**Results for crystals with the fcc structure: lattice parameter a, elastic constant C44 and Poisson's ratio**

The values of lattice parameter a, elastic constant C44 and Poisson's ratio shown here for 7 crystals with the fcc structure were obtained from calculations with SCAN, run in VASP 6.6.1.

| crystal | a (Å) | C44 (GPa) | Poisson's ratio |
|---|---|---|---|
| Fe | 3.401 | 318.0 | 0.2507 |
| Ni | 3.458 | 178.2 | 0.2909 |
| Cu | 3.559 | 88.1 | 0.3341 |
| Ru | 3.748 | 275.4 | 0.2448 |
| Ir | 3.787 | 300.8 | 0.2274 |
| Pd | 3.894 | 64.9 | 0.4006 |
| Zr | 4.527 | 49.2 | 0.3324 |

In lattice parameter a, the table spans from Fe, at 3.401 Å, up to Zr, at 4.527 Å. On the whole, lattice parameter a and elastic constant C44 move in opposite directions here: where the lattice parameter a is larger, the elastic constant C44 is mostly lower. The tendency does not hold for Ir and Ni. Although the lattice parameter a of Ir is larger (3.787 Å compared with 3.458 Å), its elastic constant C44 of 300.8 GPa is higher than the 178.2 GPa of Ni.